In the unnamed code, we ran HISS calculations on 6 point defects in crystals that contain selenium. The table holds the resulting maximum atomic spin moment and maximum gap near the Fermi level. Before these calculations, the structures had been relaxed with another method, HSE06.

| crystal | crystal structure | defect | max. spin moment of an atom (μB) | max. gap near the Fermi level (eV) |
|---|---|---|---|---|
| Ga2SeS2 | I4_1md | Ga vacancy, cell of 39 atoms | 0.360 | 2.182 |
| BaSc2Se4O12 | P-1 | Bi-doped, cell of 38 atoms | 0.422 | 4.616 |
| ScSiSe3 | – | Tl-doped, sheet, cell of 40 atoms | 0.180 | 1.344 |
| Ga2TeSe2 | I4_1md | As-doped, cell of 30 atoms | 0.468 | 1.603 |
| Mg2GaCuSe4 | I-42m | Cl-doped, cell of 40 atoms | 0.283 | 1.338 |
| MgSe | zinc blende | close pair of Mn dopants, cell of 54 atoms | 4.602 | 3.654 |

Of all crystals in the table, Bi-doped BaSc2Se4O12 has the largest maximum gap near the Fermi level (4.616 eV), and Cl-doped Mg2GaCuSe4 has the smallest maximum gap near the Fermi level (1.338 eV). The maximum gap near the Fermi level and the maximum atomic spin moment tend to move together in this table, although not every pair of crystals follows the pattern. One exception is the Ga vacancy in Ga2SeS2, whose maximum gap near the Fermi level of 2.182 eV is larger than the 1.603 eV of As-doped Ga2TeSe2, whilst its maximum atomic spin moment, 0.360 μB, is smaller than 0.468 μB. On average, the maximum gap near the Fermi level is 1.708 eV for the 3 crystals that contain gallium. For the remaining crystals it is 3.205 eV.